We report the net spin moment per atom, formation energy and volume per atom of 6 crystals that contain rhenium, calculated at the PBE+U level with VASP. Mean atomic mass is derived from composition, not from the calculations.

| crystal | structure | net moment per atom (μB) | formation energy (eV/atom) | mean atomic mass (u) | volume per atom (Å³) |
|---|---|---|---|---|---|
| Sr3FeRe2O9 | P6_3mc | 0.28 | −2.49 | 55.7 | 13.1 |
| Ba2FeReO6 | I4/mmm | 0.30 | −2.56 | 61.3 | 13.8 |
| GdRe4P12 | Im-3 | 0.40 | −0.32 | 74.9 | 16.4 |
| Gd5Re2B2C5 | Cmmm | 2.53 | −0.20 | 88.6 | 15.3 |
| EuReC2 | Cmcm | 1.75 | 0.11 | 90.5 | 16.0 |
| EuRe2SiB | Cmcm | 1.39 | −0.19 | 112.7 | 16.8 |

Where the net spin moment per atom is larger, the mean atomic mass is usually higher too. Compared with EuRe2SiB, Gd5Re2B2C5 has a larger net spin moment per atom (2.53 μB versus 1.39 μB) and yet a lower mean atomic mass (88.6 u versus 112.7 u). Among all entries, Gd5Re2B2C5 has the largest net spin moment per atom at 2.53 μB, while Sr3FeRe2O9 has the smallest at 0.28 μB.